This file holds minimum direct gaps for 7 crystals that contain oxygen. The values come from AM05 calculations run in ABINIT 10.8.3. The crystal structures were relaxed with PBE before these calculations. Unlike the other values, the mean atomic mass does not come from the calculations. It is fixed by the formula.

\begin{tabular}{lrrr}
\hline
crystal & structure & minimum direct gap (eV) & mean atomic mass (u) \\
\hline
WMoO6 & P4/n & 0.507 & 46.97 \\
Mg3HgO4 & Cmmm & 1.032 & 42.19 \\
SiO2 & P6\_222 & 5.822 & 20.03 \\
SiO2 & rutile & 5.006 & 20.03 \\
TiO2 & P3\_221 & 3.413 & 26.62 \\
ZnIn2O4 & spinel & 1.155 & 51.29 \\
TiSiO4 & F-43m & 4.250 & 23.32 \\
\hline
\end{tabular}

Crystals with a larger minimum direct gap mostly have a lower mean atomic mass. There are exceptions. The trend does not hold for ZnIn2O4 and WMoO6. Minimum direct gap: 1.155 eV for ZnIn2O4, 0.507 eV for WMoO6. Mean atomic mass: 51.29 u for ZnIn2O4, 46.97 u for WMoO6. So ZnIn2O4 has the larger minimum direct gap, but its mean atomic mass is higher. Of the crystals listed, 3 contain silicon. On average their minimum direct gap is 5.026 eV. The other crystals average 1.527 eV. The largest minimum direct gap belongs to SiO2 (P6_222) (5.822 eV). The smallest minimum direct gap belongs to WMoO6 (0.507 eV).